Calculated data: electron affinity and band gap of 9 films that contain oxygen. Method: PBEsol. Program: GPAW. The calculations use structures relaxed beforehand with PBE.

```
crystal         crystal structure                    film  electron affinity (eV)  band gap (eV)
MgBeO2(11-20)                P3m1                   6.1 Å                   2.187           3.48
Na2HgO2(110)               I4/mmm                   9.8 Å                   3.052           1.81
AlGaO3(100)                  C2/m                  11.8 Å                   3.948           2.94
Cu2O(111)                   Pn-3m                  12.4 Å                   4.031           0.43
TiSnPb2O6(100)               I4/m                   8.5 Å                   4.228           1.62
CaV2O6(010)                  C2/m                   3.7 Å                   4.738           2.45
CdO(110)              zinc blende                   7.3 Å                   5.109           0.67
MgTaNbO6(100)              P4_2nm                   7.2 Å                   5.435           2.55
GeO2(001)                       –  11 Å, O at the surface                   5.760           2.10
```

There is no clear link between electron affinity and band gap here. The largest band gap is that of MgBeO2(11-20), at 3.48 eV. The smallest band gap is that of Cu2O(111), at 0.43 eV.